In the table, 8 crystals of two elements are given with their formation energies, which were obtained from PBE+D3(BJ) calculations in the unnamed code. The mean atomic mass column is obtained from the formula alone, not from the calculations.

| crystal | structure | formation energy (eV/atom) | mean atomic mass (u) |
|---|---|---|---|
| PbSe | zinc blende | -0.29 | 143.1 |
| Rh2Ge | Pnma | -0.51 | 92.8 |
| BaO | CsCl type | -2.36 | 76.7 |
| CoGe | C2/m | -0.27 | 65.8 |
| RuAl | CsCl type | -0.67 | 64.0 |
| SrO | zinc blende | -2.66 | 51.8 |
| LaF3 | P6_3/mmc | -4.17 | 49.0 |
| AlH3 | R-3c | -0.03 | 7.5 |

In this table, mean atomic mass and formation energy do not appear to be related in any clear way.